## Minimum direct gap and mean nearest-neighbour distance across crystals of three elements

PBEsol calculations in VASP 6.6.1 gave the minimum direct gap and mean nearest-neighbour distance listed here for 9 crystals of three elements.

```
crystal,minimum direct gap (eV),mean nearest-neighbour distance (Å)
MgAl2O4 (Cmcm),5.08,1.9039
Sr3Ta2O8 (R-3m),4.12,1.9887
SiTe2O6 (P2_1/c),3.66,1.8159
Sc3AlO6 (Pm),2.58,1.9843
Li4NF (I4_1/a),2.36,1.9221
Ce3ZrO8 (P4/mmm),1.97,2.2892
Al5Sb4As (I-4),1.46,2.5719
Ag5Cl4F (I4/mmm),1.11,2.5083
Ga4AsP3 (Pm),1.04,2.3621
```

Of all entries, Al5Sb4As has the largest mean nearest-neighbour distance (2.5719 Å) and SiTe2O6 the smallest mean nearest-neighbour distance (1.8159 Å). In most cases, a crystal with a larger mean nearest-neighbour distance has a smaller minimum direct gap. Compare Sr3Ta2O8 and Li4NF: the mean nearest-neighbour distance of Sr3Ta2O8 is larger (1.9887 Å against 1.9221 Å), but its minimum direct gap is larger (4.12 eV against 2.36 eV). The mean nearest-neighbour distance of MgAl2O4 and of Li4NF is almost equal, 1.9039 Å and 1.9221 Å, yet the minimum direct gap differs clearly, 5.08 eV against 2.36 eV.